This table contains calculated shear modulus, elastic constant C12 and Poisson's ratio for 19 crystals that contain zirconium. Method: MACE-MPA-0. Code: MACE 0.3.16.

```
crystal	structure	shear modulus (GPa)	C12 (GPa)	Poisson's ratio
Ba3ZrPb2O9	P4/mmm	61	62	0.27
Zr3Si3N8	R3	65	80	0.28
ZrWC2	P-6m2	140	193	0.30
Zr2Hf2SnO10	R-3m	94	152	0.33
CaZrSeO2	P4/mmm	48	70	0.29
ZrTiO4	R-3m	84	161	0.34
LuY3Zr4Hf8	P-6m2	39	66	0.29
ZrTi5CrN7	I4mm	123	183	0.27
ZrCoF6	Fm-3m	26	41	0.35
Zr6TiTe2	P-62m	41	83	0.33
Zr3Ta2Si3	P6_3/mcm	86	128	0.28
ZrSiO4	I-4m2	65	122	0.34
ZrHf3C4	Pm-3m	200	147	0.21
Zr3Sn2Pb5O15	R3m	39	86	0.35
ZrHfSi2S8	I-4m2	28	30	0.33
ZrHfO4	R-3m	93	149	0.33
ZrNiPtSi2	I-4m2	75	108	0.32
Sr3Zr2RuO9	P4/mmm	79	84	0.28
ZrGeO4	I-4m2	53	108	0.35
```

Crystals with a higher elastic constant C12 tend to have a higher shear modulus. An exception is Zr3Sn2Pb5O15: its elastic constant C12 is higher than that of Ba3ZrPb2O9 (86 GPa against 62 GPa), yet its shear modulus is lower (39 GPa against 61 GPa). ZrHf3C4 and ZrHfO4 have almost the same elastic constant C12 (147 GPa and 149 GPa) but clearly different shear modulus (200 GPa and 93 GPa). The elastic constant C12 ranges from 30 GPa for ZrHfSi2S8 to 193 GPa for ZrWC2.